Change in volume per atom, maximum atomic spin moment and distance to the site's neighbours of point defects in crystals that contain lithium

The following table gives calculated values of change in volume per atom, maximum atomic spin moment and distance to the site's neighbours for 9 point defects in crystals that contain lithium. All values were obtained with PBE in Quantum ESPRESSO 7.5.

| crystal | crystal structure | defect | change in volume (%) | max. spin moment of an atom (μB) | mean distance to neighbours (Å) |
|---|---|---|---|---|---|
| CsLiSO4 | P6_3 | Ba-doped, cell of 28 atoms | -0.2 | 0.12 | 3.06 |
| Ba2LiOsO6 | Fm-3m | 12.5% Sr | -1.2 | 0.01 | 2.85 |
| KNaLi2Se2 | P4mm | 6.25% P, +1% biaxial strain in the (001) plane | 0.0 | 0.39 | 2.63 |
| Li2HfWO6 | R3 | Pd-doped, cell of 40 atoms | 2.3 | 0.68 | 2.24 |
| LiAlO2 | R-3m | 25% Cd, +1% biaxial strain in the (0001) plane | 3.2 | 0.16 | 2.12 |
| LiCoO2 | R-3m | F-doped, cell of 28 atoms | 1.4 | 0.28 | 2.10 |
| Li2NbBiO6 | R-3 | Sn-doped, cell of 40 atoms | 0.9 | 0.09 | 2.08 |
| Li2TaNbO6 | R3 | Sn-doped, cell of 40 atoms | 0.8 | 0.10 | 2.08 |
| LiMnCoO4 | Imma | Fe-doped, cell of 28 atoms | -0.5 | 2.48 | 1.91 |

Of the crystals listed, Fe-doped LiMnCoO4 has the largest maximum atomic spin moment, at 2.48 μB, and Ba2LiOsO6 with 12.5% Sr the smallest maximum atomic spin moment, at 0.01 μB. Within this set of crystals, the maximum atomic spin moment does not appear to depend on the distance to the site's neighbours in any systematic way.